**Sheets that contain iodine: mean nearest-neighbour distance, electron affinity and ionisation energy**

For each of 6 sheets that contain iodine, the file records the mean nearest-neighbour distance, electron affinity and ionisation energy as calculated with PBEsol using GPAW.

| crystal | mean nearest-neighbour distance (Å) | electron affinity (eV) | ionisation energy (eV) |
|---|---|---|---|
| CaI2 | 3.112 | 2.9 | 6.68 |
| CdGeI4 | 2.976 | 3.9 | 5.84 |
| ZnGeI4 | 2.861 | 4.0 | 5.61 |
| ZnSnI2Br4 | 2.660 | 5.0 | 6.61 |
| ZnSnI4Br2 | 2.720 | 5.1 | 6.33 |
| HgGeI4 | 2.986 | 4.8 | 5.84 |

The values of mean nearest-neighbour distance span from 2.660 Å (ZnSnI2Br4) up to 3.112 Å (CaI2). In most cases, the entries with a larger mean nearest-neighbour distance are those with a smaller electron affinity. The trend does not hold for ZnSnI4Br2 and ZnSnI2Br4. Although ZnSnI4Br2 has the larger mean nearest-neighbour distance of the two (2.720 Å versus 2.660 Å), its electron affinity of 5.1 eV is larger than that of ZnSnI2Br4 (5.0 eV). Although their mean nearest-neighbour distance is almost identical, 2.976 Å for CdGeI4 and 2.986 Å for HgGeI4, the two differ markedly in electron affinity: 3.9 eV against 4.8 eV.